## Density, band gap and effective electron mass: calculated values for crystals of four elements

Below are the density, band gap and effective electron mass of 9 crystals of four elements. Each value was computed with SCAN+rVV10 in VASP 6.6.1.

```
crystal	structure	density (g/cm³)	band gap (eV)	electron mass (mₑ)
CuAg2PS4	I-4	4.69	1.556	0.23
CuAu2PS4	I-4	6.74	0.557	0.13
InAg2BSe4	I-4	5.93	0.879	0.11
LaYGa2O6	R32	6.78	4.549	0.51
Cd2HgSeS2	Imm2	6.00	0.542	0.07
Na2CuPS4	I-4	2.75	2.446	2.01
Al3CuP2Se2	P-4m2	3.64	1.161	0.40
ScInSeS	R3m	4.63	0.629	0.53
SrMnSO6	P312	4.32	1.872	1.30
```

Of the crystals listed, Na2CuPS4 has the largest effective electron mass, 2.01 mₑ, and Cd2HgSeS2 has the smallest, 0.07 mₑ. In most of the table, where the band gap is larger, the effective electron mass is larger as well. Compare CuAg2PS4 (band gap 1.556 eV, effective electron mass 0.23 mₑ) with ScInSeS (band gap 0.629 eV, effective electron mass 0.53 mₑ). The band gap is larger for CuAg2PS4, but the effective electron mass is smaller, contrary to the tendency. A further case is given by LaYGa2O6, whose band gap is 4.549 eV and thus larger than that of SrMnSO6 (1.872 eV). Its effective electron mass, however, is smaller: 0.51 mₑ for LaYGa2O6 against 1.30 mₑ for SrMnSO6. The mean effective electron mass is 0.28 mₑ for the 4 crystals that contain selenium and 0.84 mₑ for all others.